# Calculated lattice parameter a and formation energy of crystals with the rutile structure

The table below lists the lattice parameter a and formation energy of 9 crystals with the rutile structure, all calculated with PBEsol in VASP 6.6.1.

```
crystal   a (Å)  formation energy (eV/atom)
PbI2     7.5500                      -0.776
PbBr2    7.0498                      -1.012
Cs2O     6.9565                      -0.998
ThO2     5.2286                      -3.777
TaO2     4.9526                      -2.682
Ru2N     4.9381                       0.310
SbO2     4.9291                      -1.300
Ti2N     4.9042                      -1.487
OsO2     4.4716                      -0.973
```

In this set, PbI2 stands at the top in lattice parameter a, with 7.5500 Å, and OsO2 at the bottom, with 4.4716 Å. In this table, the formation energy and the lattice parameter a show no clear relation to each other.